**Table of change in volume per atom, substitution energy and distance to the site's neighbours for point defects in crystals that contain tungsten**

Here we look at 6 point defects in crystals that contain tungsten. Their change in volume per atom, substitution energy and distance to the site's neighbours were calculated in CP2K with PBE, and the table below shows the results.

| crystal | crystal structure | defect | change in volume (%) | substitution energy (eV) | mean distance to neighbours (Å) |
|---|---|---|---|---|---|
| WO3 | P4/ncc | Nb-doped, cell of 32 atoms | 2.29 | 0.9 | 1.9429 |
| Al10WMo | P312 | Sn-doped, cell of 36 atoms | 1.61 | 1.4 | 2.8647 |
| TaWSi4 | C2/m | Zr-doped, cell of 36 atoms | 1.05 | 0.3 | 2.7206 |
| K2WCl6 | Fm-3m | Rb-doped, cell of 36 atoms | 0.84 | -0.1 | 3.5777 |
| W3Si5Ge | Cm | Ga-doped, cell of 27 atoms | 0.63 | 0.4 | 2.6744 |
| W3MoO12 | Amm2 | N-doped, cell of 32 atoms | 0.25 | 4.3 | 1.7149 |

- As for the distance to the site's neighbours, the two ends of the range are marked by Rb-doped K2WCl6 with 3.5777 Å and by N-doped W3MoO12 with 1.7149 Å.
- On the whole, the substitution energy falls as the distance to the site's neighbours rises: where the distance to the site's neighbours is larger, the substitution energy is usually lower.
- Not every pair follows the trend. Compare Sn-doped Al10WMo and Ga-doped W3Si5Ge: the distance to the site's neighbours is 2.8647 Å for Sn-doped Al10WMo and 2.6744 Å for Ga-doped W3Si5Ge, while the substitution energy is 1.4 eV and 0.4 eV, so here the substitution energy is higher for the crystal whose distance to the site's neighbours is larger.

All defects here are neutral, and their energies refer to atoms exchanged with the pure elements.